### Crystals of space group Cmm2: density, lattice parameter c and mean nearest-neighbour distance

The density, lattice parameter c and mean nearest-neighbour distance of 12 crystals of space group Cmm2 were calculated with PET-MAD-S 1.6+D3(BJ) in UPET 0.3.1 and are gathered in the table that follows. No calculation lies behind the mean atomic mass, which is determined by the composition given in the formula.

| crystal | density (g/cm³) | c (Å) | mean nearest-neighbour distance (Å) | mean atomic mass (u) |
|---|---|---|---|---|
| AlB7N8 | 2.31 | 4.466 | 1.4671 | 13.4 |
| InB7N8 | 3.23 | 4.560 | 1.4875 | 18.9 |
| Sc5Al3N8 | 4.30 | 6.090 | 2.0966 | 26.1 |
| Ga2AsP | 4.82 | 5.523 | 2.3771 | 61.3 |
| Sc5Al2InN8 | 4.93 | 6.200 | 2.1473 | 31.6 |
| Y3Al5N8 | 4.99 | 6.209 | 2.0736 | 32.1 |
| Y3Sc5N8 | 5.04 | 6.563 | 2.2649 | 37.7 |
| ZnCd3Te2S2 | 5.38 | 6.065 | 2.5122 | 90.2 |
| Cu2WSe2S2 | 5.58 | 5.408 | 2.2846 | 76.1 |
| Sc5In3N8 | 6.07 | 6.396 | 2.2371 | 42.6 |
| Zr2HfTiO8 | 6.16 | 6.348 | 2.0174 | 44.7 |
| Y3In5N8 | 7.51 | 6.603 | 2.3226 | 59.6 |

The largest lattice parameter c in the set belongs to Y3In5N8 (6.603 Å), and the smallest belongs to AlB7N8 (4.466 Å). On the whole, the density follows the lattice parameter c. Where the lattice parameter c is larger, the density is usually higher too.

Compare Sc5Al2InN8 with Cu2WSe2S2. The former has the larger lattice parameter c, 6.200 Å against 5.408 Å, but its density is lower, 4.93 g/cm³ against 5.58 g/cm³. Averaged over the 3 crystals that contain yttrium, the lattice parameter c is 6.458 Å, against 5.673 Å for the rest.